We start with a table of 11 crystals that contain hafnium. Its columns show the formation energy and mean nearest-neighbour distance, each calculated with SevenNet at the SevenNet-0 level.

| crystal | structure | formation energy (eV/atom) | mean nearest-neighbour distance (Å) |
|---|---|---|---|
| Rb2HfI3Cl3 | Fmm2 | −1.7244 | 2.9137 |
| HfFePb | P-62m | 0.1418 | 2.7451 |
| HfNbB2 | R-3m | −0.5367 | 2.3614 |
| Hf2CO | R-3m | −1.7907 | 2.2681 |
| Ca3ZrHf2O9 | P4/mmm | −3.2181 | 2.2245 |
| Ba4ZrHfTi2O12 | Amm2 | −3.2347 | 2.1574 |
| ZrHfO4 | Pmmm | −3.4498 | 2.1061 |
| HfSnO4 | P2_1/m | −2.5559 | 2.0596 |
| Zr2HfTiO8 | Cm | −3.3291 | 2.0256 |
| HfTiO4 | P2_1 | −3.2613 | 1.9954 |
| ZrHfTi2O8 | I-4 | −3.2651 | 1.9094 |

As a rule, crystals with a higher formation energy also have a larger mean nearest-neighbour distance, though there are exceptions. Compared with ZrHfO4, HfTiO4 has the higher formation energy (−3.2613 eV/atom against −3.4498 eV/atom), yet its mean nearest-neighbour distance of 1.9954 Å is smaller than the 2.1061 Å of ZrHfO4.

HfSnO4 and Ba4ZrHfTi2O12 form another exception: HfSnO4 has the higher formation energy (−2.5559 eV/atom against −3.2347 eV/atom), yet its mean nearest-neighbour distance of 2.0596 Å is smaller than that of Ba4ZrHfTi2O12, which is 2.1574 Å. Of the crystals in the table, HfFePb has the highest formation energy, at 0.1418 eV/atom, and ZrHfO4 has the lowest, at −3.4498 eV/atom. If we pick out the 8 crystals that contain oxygen, their average formation energy is −3.0131 eV/atom. For the others, it is −0.7064 eV/atom.